I ran 7 crystals of space group Cmcm that contain silicon through GPAW 26.7.0 at the PBE level. The table gives their minimum optical phonon frequency and lattice parameter b.

| crystal | min. optical phonon at Γ (cm⁻¹) | b (Å) |
|---|---|---|
| MoSiGe | 150.52 | 8.074 |
| YSi | 146.75 | 10.555 |
| CaSi | 143.52 | 10.759 |
| Si | 57.54 | 10.762 |
| SiGe3 | 60.04 | 11.352 |
| SrSi | 107.17 | 11.396 |
| BaSi | 73.85 | 12.147 |

If you sort by lattice parameter b, the minimum optical phonon frequency mostly drops as you go. A larger lattice parameter b tends to mean a lower minimum optical phonon frequency. It doesn't hold for every pair. SrSi has a lattice parameter b of 11.396 Å and Si one of 10.762 Å. Still, the minimum optical phonon frequency of SrSi (107.17 cm⁻¹) is higher than that of Si (57.54 cm⁻¹). The lattice parameter b is almost equal for SiGe3 (11.352 Å) and SrSi (11.396 Å). The minimum optical phonon frequency is not. It is 60.04 cm⁻¹ for SiGe3 and 107.17 cm⁻¹ for SrSi.